The table below lists the density, volume per atom and minimum direct gap of 11 crystals that contain oxygen, as calculated with optB88-vdW in CP2K 2026.2.

| crystal | structure | density (g/cm³) | volume per atom (Å³) | minimum direct gap (eV) |
|---|---|---|---|---|
| BaSnO2 | P4mm | 6.2 | 19.16 | 1.396 |
| NaIO4 | I4_1/a | 4.1 | 14.47 | 1.396 |
| SrZrO3 | I4/mcm | 5.3 | 14.22 | 3.706 |
| Nb2O5 | P2/m | 4.5 | 14.16 | 2.370 |
| GeO2 | P3_221 | 4.3 | 13.58 | 3.252 |
| LiIO3 | P6_3 | 4.5 | 13.31 | 2.755 |
| Nb2O5 | C2/c | 5.1 | 12.27 | 2.680 |
| LuTaO4 | P-4m2 | 10.4 | 11.22 | 2.743 |
| HfO2 | P4_2/nmc | 10.5 | 11.06 | 4.914 |
| HfTiO4 | R-3m | 8.0 | 10.02 | 1.841 |
| Al2O3 | R-3c | 3.9 | 8.68 | 6.069 |

In these data, knowledge of the volume per atom gives little indication of the density. Two quantities determine the density: the mean atomic mass and the volume per atom. The former divided by the latter, in u and Å³, and multiplied by 1.6605, gives the density in g/cm³. The density is highest for HfO2, at 10.5 g/cm³, and lowest for Al2O3, at 3.9 g/cm³.